**Data set on films that contain aluminium, with density of states near the Fermi level, surface energy and mean nearest-neighbour distance**

The table lists density of states near the Fermi level, surface energy and mean nearest-neighbour distance for 10 films that contain aluminium, all calculated with PBEsol in the unnamed plane-wave code.

| crystal | crystal structure | film | DOS within 0.2 eV of the Fermi level (states/eV per atom) | surface energy (J/m²) | mean nearest-neighbour distance (Å) |
|---|---|---|---|---|---|
| Al3CoNi2(10-10) | P-3m1 | 10.5 Å | 0.648 | 2.3 | 2.40 |
| ThAlRh(10-10) | P-62m | 18.4 Å | 0.704 | 1.7 | 2.74 |
| Al2Au(111) | antifluorite | 6.9 Å | 0.588 | 1.2 | 2.57 |
| LaAlSi2(11-20) | P-3m1 | 10.4 Å | 0.356 | 1.1 | 2.60 |
| GaAl3As4(11-20) | P-3m1 | 7.5 Å | 0.281 | 0.5 | 2.58 |
| Al4Ni5Cu(101) | P4/mmm | 11.3 Å | 0.535 | 2.5 | 2.42 |
| TiAlRu2(110) | P4/mmm | 10.7 Å | 0.674 | 2.7 | 2.57 |
| AlGaNi4Re2(100) | C2/m | 3.5 Å | 1.402 | 2.5 | 2.37 |
| Ta6Al7(10-11) | R-3m | 8.7 Å | 0.630 | 2.2 | 2.64 |
| AlAs(001) | rock salt | 5.2 Å | 0.449 | 0.4 | 2.52 |

Of the crystals listed, TiAlRu2(110) had the highest surface energy, 2.7 J/m², and AlAs(001) the lowest surface energy, 0.4 J/m². Where the surface energy was higher, the density of states near the Fermi level was mostly higher too. Al4Ni5Cu(101) and ThAlRh(10-10) did not fit the tendency. Al4Ni5Cu(101) had the higher surface energy, 2.5 J/m² against 1.7 J/m², and still the lower density of states near the Fermi level, 0.535 states/eV per atom against 0.704 states/eV per atom. Averaged over the 3 crystals that contain nickel, the surface energy was 2.4 J/m². For the rest it was 1.4 J/m².